The table summarizes PET-OMat-S results from UPET for the volume per atom, formation energy, density and Young's modulus of 10 crystals that contain sulfur.

| crystal | structure | volume per atom (Å³) | formation energy (eV/atom) | density (g/cm³) | Young's modulus (GPa) |
|---|---|---|---|---|---|
| Rb2Li2SeS | Pmm2 | 25.70 | -1.1919 | 3.19 | 35.89 |
| Cd2BiAsS6 | P-31m | 25.98 | -0.1894 | 4.48 | 37.37 |
| ZnIn2Se2S2 | Cmm2 | 26.54 | -0.6192 | 4.62 | 51.01 |
| Sn4Se7S | R3m | 27.36 | -0.3481 | 5.36 | 53.71 |
| InCuSeS | Cc | 23.46 | -0.4636 | 5.12 | 60.45 |
| ScNi6TeC2S | Pm | 14.00 | -0.1044 | 6.26 | 61.62 |
| HfSnS4 | I4_1/a | 21.23 | -0.8307 | 5.55 | 64.96 |
| Zn4CdSe2S3 | Cm | 22.62 | -0.7342 | 4.61 | 70.98 |
| LiCuS | P-42m | 14.39 | -0.7185 | 3.95 | 82.25 |
| Nb5Te2S2 | C2/m | 19.47 | -0.6421 | 7.43 | 151.76 |

The highest Young's modulus in the table belongs to Nb5Te2S2 (151.76 GPa), and the lowest to Rb2Li2SeS (35.89 GPa). Looking down the table, the crystals with a higher Young's modulus mostly show a smaller volume per atom. Still, there are departures from the trend, such as Sn4Se7S and Rb2Li2SeS. Here Sn4Se7S has the higher Young's modulus, at 53.71 GPa against 35.89 GPa, while its volume per atom is larger, at 27.36 Å³ against 25.70 Å³. We see a further exception when comparing Zn4CdSe2S3 with ScNi6TeC2S. The Young's modulus is higher for Zn4CdSe2S3 than for ScNi6TeC2S (70.98 GPa and 61.62 GPa), whereas the volume per atom of Zn4CdSe2S3, 22.62 Å³, is larger than the 14.00 Å³ of ScNi6TeC2S.